Calculated effective electron mass and band gap of crystals that contain oxygen

Here we look at 13 crystals that contain oxygen. For each one, the effective electron mass and band gap were calculated with PBE, using VASP.

| crystal | structure | electron mass (mₑ) | band gap (eV) |
|---|---|---|---|
| NaLaSn2O6 | Fm-3m | 0.20 | 1.299 |
| TaNbH2O6 | C2/c | 2.44 | 3.670 |
| GaBiO3 | R-3c | 0.45 | 2.401 |
| RbCd2BO3F2 | R32 | 0.56 | 2.197 |
| Mg3CdO4 | Pm-3m | 0.25 | 1.073 |
| LaScSi2O7 | C2 | 2.48 | 4.578 |
| SiGeO4 | P321 | 0.58 | 3.655 |
| La2ZnO4 | Cmce | 1.37 | 2.206 |
| Rb6AlGaO6 | Cm | 0.37 | 2.440 |
| Li2MgSb2O7 | I4/mmm | 0.34 | 0.868 |
| Ba2TeO | P3m1 | 0.35 | 1.334 |
| Zn2Al2CdO6 | R3m | 0.27 | 0.735 |
| LaAl2BiO6 | R3 | 0.38 | 3.193 |

The effective electron mass ranges from 0.20 mₑ for NaLaSn2O6 up to 2.48 mₑ for LaScSi2O7. There is a tendency here: the larger the effective electron mass, the larger the band gap. It does not hold for every pair. Compare RbCd2BO3F2 with Rb6AlGaO6. Although RbCd2BO3F2 has the larger effective electron mass of the two (0.56 mₑ and 0.37 mₑ), its band gap of 2.197 eV is smaller than the 2.440 eV of Rb6AlGaO6. Comparing La2ZnO4 with LaAl2BiO6 gives another counter-example. Of the two, La2ZnO4 has the larger effective electron mass, 1.37 mₑ rather than 0.38 mₑ, and yet the band gap of La2ZnO4, 2.206 eV, is smaller than the 3.193 eV found for LaAl2BiO6.